# Computed density and mean nearest-neighbour distance for crystals of space group P6_3/mmc that contain molybdenum

The table below lists the density and mean nearest-neighbour distance of 11 crystals of space group P6_3/mmc that contain molybdenum, as calculated with PBEsol in VASP 6.6.1.

| crystal | density (g/cm³) | mean nearest-neighbour distance (Å) |
|---|---|---|
| MoC2 | 7.59 | 1.8065 |
| VMoN2 | 7.91 | 2.0974 |
| ScMoC2 | 6.30 | 2.1865 |
| GaMo2C | 8.71 | 2.2618 |
| Co2Mo | 10.26 | 2.4172 |
| Ni2Mo | 10.00 | 2.4286 |
| MoP2 | 5.91 | 2.4298 |
| Fe3Mo | 9.78 | 2.4570 |
| Co3Mo | 10.25 | 2.4594 |
| Ga2Mo | 7.97 | 2.5078 |
| V2Mo | 7.88 | 2.5605 |

The values of density and mean nearest-neighbour distance do not appear to be related in any systematic way here. VMoN2 and V2Mo show that a similar density need not imply a similar mean nearest-neighbour distance: their densities are 7.91 g/cm³ and 7.88 g/cm³, their mean nearest-neighbour distances 2.0974 Å and 2.5605 Å. Among all entries, the mean nearest-neighbour distance is largest for V2Mo, with 2.5605 Å, and smallest for MoC2, with 1.8065 Å.